**Numerical experiment: density and volume per atom of crystals that contain gallium**

PBEsol calculations in Quantum ESPRESSO 7.5 supplied the density and volume per atom of the 8 crystals that contain gallium in the following table. Unlike the other quantities, the mean atomic mass requires no calculation beyond the formula.

```
crystal       structure  density (g/cm³)  volume per atom (Å³)  mean atomic mass (u)
Ga2In2SbAs2P       Pmm2             5.35                 26.04                  84.0
Ga2In2SbP3           Cm             4.89                 24.80                  73.0
GaInAsP              Pm             5.05                 23.89                  72.6
Ga4BiP3           P-43m             5.32                 22.64                  72.6
Ga2AsP           Pmn2_1             4.78                 21.33                  61.3
GaIn7N8            Pmm2             6.88                 14.87                  61.6
AlGa3O6              Cm             5.41                 10.19                  33.2
MgZnAl2Ga2O8       Imm2             4.90                  9.96                  29.4
```

Whether the volume per atom is high or low tells little about the density of these crystals. Dividing the mean atomic mass in u by the volume per atom in Å³ and multiplying by 1.6605 gives the density in g/cm³. GaIn7N8 shows the highest density in the table (6.88 g/cm³), Ga2AsP the lowest (4.78 g/cm³). For the 5 crystals that contain phosphorus, the mean density comes to 5.08 g/cm³. The remaining crystals average 5.73 g/cm³.